The table lists the band gaps of 10 crystals with the fluorite structure, calculated with r2SCAN in Quantum ESPRESSO 7.5. All structures were relaxed with PBEsol before these calculations. Mean atomic masses are taken from the formulae, not from the calculations.

| crystal | band gap (eV) | mean atomic mass (u) |
|---|---|---|
| MgF2 | 7.4 | 20.8 |
| TiO2 | 1.7 | 26.6 |
| TiSi2 | 0.0 | 34.7 |
| NiSi2 | 0.0 | 38.3 |
| CoSi2 | 0.0 | 38.4 |
| ZrO2 | 4.0 | 41.1 |
| TcO2 | 0.0 | 43.0 |
| MoSi2 | 0.0 | 50.7 |
| SrCl2 | 6.0 | 52.8 |
| BaCl2 | 6.1 | 69.4 |

Of the entries, 4 contain silicon. Their mean band gap is 0.0 eV, compared with 4.2 eV for the others. Sorting by band gap does not bring the mean atomic mass into any clear order.